### Outward shift of the neighbours, maximum shift of a host atom and gap between filled and empty levels of point defects in crystals that contain hafnium

The outward shift of the neighbours, maximum shift of a host atom and gap between filled and empty levels shown for the following 8 point defects in crystals that contain hafnium were obtained by calculation, with r2SCAN as the method and VASP 6.6.1 as the code.

```
crystal     crystal structure                                      defect  mean outward shift of neighbours (Å)  max. shift of a host atom (Å)  gap between filled and empty levels (eV)
HfTiSi2O8                  P3   O vacancy (site 3 of 4), cell of 35 atoms                                -0.307                          0.307                                     3.322
Zr3HfSi4S4               I4mm  Zr vacancy (site 2 of 2), cell of 23 atoms                                -0.003                          0.124                                     0.000
Hf2NiPtGe2              P-4m2         Pt-on-Hf antisite, cell of 24 atoms                                 0.000                          0.103                                     0.000
HfPdSn           half-Heusler         Pd-on-Sn antisite, cell of 24 atoms                                 0.055                          0.055                                     0.000
HfSn3O8                  Pmmm   O vacancy (site 1 of 4), cell of 23 atoms                                -0.025                          0.177                                     1.251
ZrHfO4                 Pmn2_1                Zr vacancy, cell of 23 atoms                                 0.178                          0.463                                     0.627
SrHfCu10               P6/mmm  Cu vacancy (site 3 of 3), cell of 35 atoms                                 0.086                          0.304                                     0.000
Ba2HfTiO6               Fm-3m         Ti-on-Hf antisite, cell of 40 atoms                                -0.058                          0.138                                     2.741
```

On average, the gap between filled and empty levels is 1.985 eV for the 4 crystals that contain oxygen, and 0.000 eV for the rest. On the whole, the outward shift of the neighbours and the gap between filled and empty levels move in opposite directions: a larger outward shift of the neighbours mostly goes with a smaller gap between filled and empty levels. For the Zr vacancy in ZrHfO4 and the Zr vacancy in Zr3HfSi4S4, the relation is reversed. The outward shift of the neighbours of the Zr vacancy in ZrHfO4 is larger (0.178 Å against -0.003 Å), but its gap between filled and empty levels is larger (0.627 eV against 0.000 eV).